**Volume per atom, density and minimum direct gap of crystals of space group Cm that contain nitrogen from calculation**

This table holds calculated values, not measured ones: the volume per atom, density and minimum direct gap of 16 crystals of space group Cm that contain nitrogen, obtained with PBEsol in VASP. Unlike the other columns, the mean atomic mass follows from the formula alone.

| crystal | volume per atom (Å³) | mean atomic mass (u) | density (g/cm³) | minimum direct gap (eV) |
|---|---|---|---|---|
| Ga2AsN | 16.331 | 57.09 | 5.8 | 0.4 |
| AlSbN2 | 15.003 | 44.19 | 4.9 | 1.3 |
| Al3Ga3As2N4 | 13.901 | 41.33 | 4.9 | 1.9 |
| CdGe2SnN4 | 13.488 | 54.05 | 6.7 | 0.7 |
| MgGe2SnN4 | 13.323 | 43.04 | 5.4 | 1.4 |
| Hf3Ti3N4O6 | 12.509 | 51.94 | 6.9 | 2.1 |
| ScGa2N3 | 12.303 | 37.74 | 5.1 | 2.2 |
| Y2Sc2AlN5 | 12.100 | 36.47 | 5.0 | 0.8 |
| Sc2In2BN5 | 12.033 | 40.04 | 5.5 | 0.7 |
| ScAlGaN3 | 11.974 | 30.61 | 4.2 | 2.9 |
| Y3ScSi6N8O6 | 11.482 | 28.68 | 4.1 | 3.0 |
| YSc3AlN5 | 11.331 | 32.08 | 4.7 | 0.8 |
| Ga4InBN6 | 11.032 | 40.71 | 6.1 | 1.4 |
| Sc4AlGaIn2N8 | 10.977 | 38.64 | 5.8 | 1.0 |
| Al2GaB2N5 | 8.636 | 21.53 | 4.1 | 2.9 |
| ScAl2B5N8 | 7.859 | 16.56 | 3.5 | 2.6 |

- Of all the crystals here, Hf3Ti3N4O6 has the highest density (6.9 g/cm³), while ScAl2B5N8 has the lowest (3.5 g/cm³).
- On the whole, the density is higher where the mean atomic mass is higher, though not in every case.
- AlSbN2 and Sc4AlGaIn2N8 go against this: with 44.19 u against 38.64 u, AlSbN2 has the higher mean atomic mass, while its density (4.9 g/cm³) is lower than that of Sc4AlGaIn2N8 (5.8 g/cm³).
- Although the atoms of AlSbN2 are heavier than those of Sc4AlGaIn2N8, AlSbN2 is less dense. This follows from its larger volume per atom: 15.003 Å³, compared with 10.977 Å³.
- If I take the 8 crystals that contain aluminium, their densities average 4.6 g/cm³. For the rest of the table the average is 5.7 g/cm³.